## Calculated mean nearest-neighbour distance, work function, density of states near the Fermi level and energy above the bulk of single layers that contain selenium

Each of the 10 single layers that contain selenium below appears with its mean nearest-neighbour distance, work function, density of states near the Fermi level and energy above the bulk, computed with r2SCAN+D3(BJ) in the unnamed code.

```json
[
  {"crystal": "Zr2Te3Se", "mean nearest-neighbour distance (Å)": 2.818, "work function (eV)": 5.00, "DOS within 0.2 eV of the Fermi level (states/eV per atom)": 0.14, "energy above the bulk (J/m²)": 0.4},
  {"crystal": "ZrHfTe2Se2", "mean nearest-neighbour distance (Å)": 2.745, "work function (eV)": 5.00, "DOS within 0.2 eV of the Fermi level (states/eV per atom)": 0.11, "energy above the bulk (J/m²)": 0.3},
  {"crystal": "TiNbSe", "mean nearest-neighbour distance (Å)": 2.654, "work function (eV)": 4.39, "DOS within 0.2 eV of the Fermi level (states/eV per atom)": 0.57, "energy above the bulk (J/m²)": 0.7},
  {"crystal": "ZrHfV2Se8", "mean nearest-neighbour distance (Å)": 2.565, "work function (eV)": 5.80, "DOS within 0.2 eV of the Fermi level (states/eV per atom)": 0.28, "energy above the bulk (J/m²)": 0.4},
  {"crystal": "TiSe2", "mean nearest-neighbour distance (Å)": 2.549, "work function (eV)": 5.43, "DOS within 0.2 eV of the Fermi level (states/eV per atom)": 0.27, "energy above the bulk (J/m²)": 0.4},
  {"crystal": "V2Se", "mean nearest-neighbour distance (Å)": 2.540, "work function (eV)": 4.06, "DOS within 0.2 eV of the Fermi level (states/eV per atom)": 0.79, "energy above the bulk (J/m²)": 0.8},
  {"crystal": "TaMo3Se8", "mean nearest-neighbour distance (Å)": 2.534, "work function (eV)": 5.46, "DOS within 0.2 eV of the Fermi level (states/eV per atom)": 0.37, "energy above the bulk (J/m²)": 0.5},
  {"crystal": "TaMo4Se10", "mean nearest-neighbour distance (Å)": 2.531, "work function (eV)": 5.60, "DOS within 0.2 eV of the Fermi level (states/eV per atom)": 0.40, "energy above the bulk (J/m²)": 0.5},
  {"crystal": "NbSnSeS3", "mean nearest-neighbour distance (Å)": 2.476, "work function (eV)": 5.59, "DOS within 0.2 eV of the Fermi level (states/eV per atom)": 0.18, "energy above the bulk (J/m²)": 0.3},
  {"crystal": "Nb2PdSe2S4", "mean nearest-neighbour distance (Å)": 2.427, "work function (eV)": 5.44, "DOS within 0.2 eV of the Fermi level (states/eV per atom)": 0.17, "energy above the bulk (J/m²)": 0.4}
]
```

In general, a higher energy above the bulk goes with a higher density of states near the Fermi level in this table, though not in every case. For Zr2Te3Se and NbSnSeS3, the tendency is reversed. Although Zr2Te3Se has the higher energy above the bulk (0.4 J/m² against 0.3 J/m²), its density of states near the Fermi level of 0.14 states/eV per atom is lower than that of NbSnSeS3, 0.18 states/eV per atom. Split by whether they contain zirconium, the crystals give mean values of density of states near the Fermi level of 0.18 states/eV per atom for the 3 that do and 0.39 states/eV per atom for those that do not.